# Calculated longitudinal speed of sound and shear modulus of crystals of space group Imm2 that contain phosphorus

For 11 crystals of space group Imm2 that contain phosphorus, the longitudinal speed of sound and shear modulus were calculated with PET-OMat-S+D3(BJ) in UPET. The values are collected in the following table. These calculations leave open whether every crystal listed can be made, and several exist only on paper.

| crystal | longitudinal speed of sound (km/s) | shear modulus (GPa) |
|---|---|---|
| Ga3SbAsP | 4.7 | 36.02 |
| Ga2B3PN4 | 9.6 | 160.15 |
| Al5B2P7 | 8.4 | 59.77 |
| Al3AsP2 | 7.0 | 43.86 |
| Ga5AsP4 | 5.7 | 48.10 |
| CuSi2P3 | 7.1 | 52.27 |
| Al5AsP4 | 7.3 | 44.83 |
| Al2InSbP2 | 5.2 | 30.51 |
| AlGa4In2P7 | 5.7 | 42.19 |
| Al3Ga2As3P2 | 5.9 | 42.82 |
| Al2InP2N | 6.6 | 49.02 |

Crystals with a higher longitudinal speed of sound tend to have a higher shear modulus as well. The trend does not hold for Al3AsP2 and Ga5AsP4. Although the longitudinal speed of sound of Al3AsP2 is higher, at 7.0 km/s compared with 5.7 km/s, its shear modulus is lower: 43.86 GPa against 48.10 GPa. Of all entries, Ga2B3PN4 shows the highest shear modulus and Al2InSbP2 the lowest, with values of 160.15 GPa and 30.51 GPa.